We begin with a table of 9 crystals with the hcp structure. It shows the density and lattice parameter c of each crystal, calculated in VASP with SCAN.

| crystal | density (g/cm³) | c (Å) |
|---|---|---|
| Zn | 7.508 | 5.0270 |
| Cd | 8.659 | 5.6684 |
| Co | 9.372 | 4.0025 |
| Ni | 9.375 | 4.0607 |
| Lu | 10.396 | 5.3381 |
| Ag | 10.487 | 4.7224 |
| Tc | 11.543 | 4.3737 |
| Rh | 12.628 | 4.3237 |
| Au | 19.095 | 4.8883 |

Knowing the lattice parameter c of a crystal in this table does not allow a reliable guess at its density. Of the crystals in the table, Au has the highest density, 19.095 g/cm³, and Zn has the lowest, 7.508 g/cm³.